Crystals that contain selenium: minimum direct gaps

revPBE+D3(BJ) calculations performed in Quantum ESPRESSO provide the minimum direct gaps of the 6 crystals that contain selenium collected here. Prior to these calculations, all structures were relaxed with PBE+D3(BJ). The mean atomic mass is not a result of the calculations but follows directly from the chemical formula. Calculations of this kind do not show whether all of these crystals can be made, and some of them exist only on paper.

\begin{tabular}{lrrr}
\hline
crystal & structure & mean atomic mass (u) & minimum direct gap (eV) \\
\hline
Ga4TeSe2S & P3m1 & 74.6 & 0.7 \\
As2Se3 & P2\_1/c & 77.4 & 1.2 \\
CdPbSeS & P3m1 & 107.7 & 0.3 \\
Ga4Se3S & P3m1 & 68.5 & 1.0 \\
Al4Se3S & P3m1 & 47.1 & 2.3 \\
ZnBeTeSe & Pmm2 & 70.2 & 1.5 \\
\hline
\end{tabular}

A larger minimum direct gap is, for most entries, accompanied by a lower mean atomic mass. As2Se3 and Ga4TeSe2S run counter to this tendency. With 1.2 eV, As2Se3 has a larger minimum direct gap than Ga4TeSe2S with 0.7 eV, but a higher mean atomic mass: 77.4 u compared with 74.6 u. No crystal in the table exceeds the minimum direct gap of Al4Se3S (2.3 eV), and none falls below that of CdPbSeS (0.3 eV).